This section reports calculated values of the minimum optical phonon frequency, maximum zone-centre phonon frequency without LO shift and density for 14 crystals of space group Cmmm that contain platinum. All calculations were carried out in SevenNet at the SevenNet-0 level.

| crystal | min. optical phonon at Γ (cm⁻¹) | max. phonon at Γ, no LO shift (cm⁻¹) | density (g/cm³) |
|---|---|---|---|
| Al4Co2PtRu | 75.3 | 376.28 | 8.45 |
| PtRuO4 | 110.2 | 646.56 | 8.99 |
| PtRhO4 | 90.9 | 684.23 | 9.00 |
| FeNi6Pt | 93.4 | 260.04 | 10.87 |
| Mn2Co3Pt | -50.1 | 247.36 | 10.99 |
| Fe3Ni2Pt | 96.4 | 234.18 | 11.09 |
| Co3Cu2Pt | -95.1 | 226.80 | 11.16 |
| PtIrO4 | 108.3 | 707.47 | 11.18 |
| FeNi9Pt2 | 59.3 | 252.04 | 11.51 |
| Fe2NiPt | 41.0 | 222.83 | 12.06 |
| Fe2CoPt | -56.1 | 216.33 | 12.13 |
| Fe2CoNi2Pt3 | 55.2 | 225.61 | 14.09 |
| MnFe7Pt8 | -43.4 | 240.77 | 14.85 |
| MnCo2Pt5 | 37.5 | 184.60 | 16.48 |

Among the entries, MnCo2Pt5 has the highest density, at 16.48 g/cm³, and Al4Co2PtRu has the lowest density, at 8.45 g/cm³. As a rule, though not without exceptions, a higher maximum zone-centre phonon frequency without LO shift is accompanied by a lower density. A counterexample is provided by PtIrO4 and FeNi6Pt. The former has the higher maximum zone-centre phonon frequency without LO shift, 707.47 cm⁻¹ as opposed to 260.04 cm⁻¹, but the higher density, 11.18 g/cm³ as opposed to 10.87 g/cm³. Separating out the 3 crystals that contain manganese gives a mean density of 14.11 g/cm³ for this subset and 10.96 g/cm³ for the others.

In the phonon table above, a negative frequency denotes an imaginary mode, which indicates that the structure is not stable in this form.